# Volume per atom, band gap and density of crystals that contain hydrogen

The table below lists the volume per atom, band gap and density of 14 crystals that contain hydrogen, calculated with PBE in GPAW. Keep in mind that these calculations say nothing about whether each crystal can actually be made. Some of them are known only on paper.

| crystal | structure | volume per atom (Å³) | band gap (eV) | density (g/cm³) |
|---|---|---|---|---|
| LiMgH3 | R3c | 9.45 | 4.043 | 1.2 |
| KNaPdH4 | I-4m2 | 16.50 | 2.310 | 2.5 |
| NaZnHCl2 | Pmmm | 17.62 | 2.290 | 3.0 |
| BaSrH4 | P4/mmm | 18.91 | 0.746 | 3.4 |
| BaH2 | fluorite | 21.34 | 1.265 | 3.6 |
| NaAgHI | P4mm | 24.21 | 0.152 | 4.4 |
| BaNaPdH3 | P6_3/mmc | 16.50 | 1.409 | 4.5 |
| SnH2 | fluorite | 12.92 | 0.000 | 5.2 |
| NiHI | P6_3/mmc | 18.18 | 0.000 | 5.7 |
| VCrH | Cm | 9.05 | 0.000 | 6.4 |
| CuH | wurtzite | 8.19 | 0.581 | 6.5 |
| ZrHf2Ti3H6 | Pm | 11.41 | 0.000 | 7.3 |
| Zr2Hf2H7O | Cmm2 | 9.41 | 0.000 | 8.3 |
| HfH2 | fluorite | 8.82 | 0.000 | 11.3 |

The lowest density belongs to LiMgH3, at 1.2 g/cm³. The highest belongs to HfH2, at 11.3 g/cm³. The density and the band gap mostly move in opposite directions here: when the density is higher, the band gap tends to be smaller. CuH and SnH2 go against this. The density of CuH is higher (6.5 g/cm³ against 5.2 g/cm³), but its band gap is larger than that of SnH2 (0.581 eV against 0.000 eV). Of BaNaPdH3 and BaSrH4, BaNaPdH3 has the higher density, 4.5 g/cm³ to 3.4 g/cm³, and still its band gap (1.409 eV) is larger than that of BaSrH4 (0.746 eV). So this pair breaks the tendency too. If you separate the 3 crystals that contain hafnium from the others, the mean density comes to 9.0 g/cm³ for them and 4.2 g/cm³ for the rest.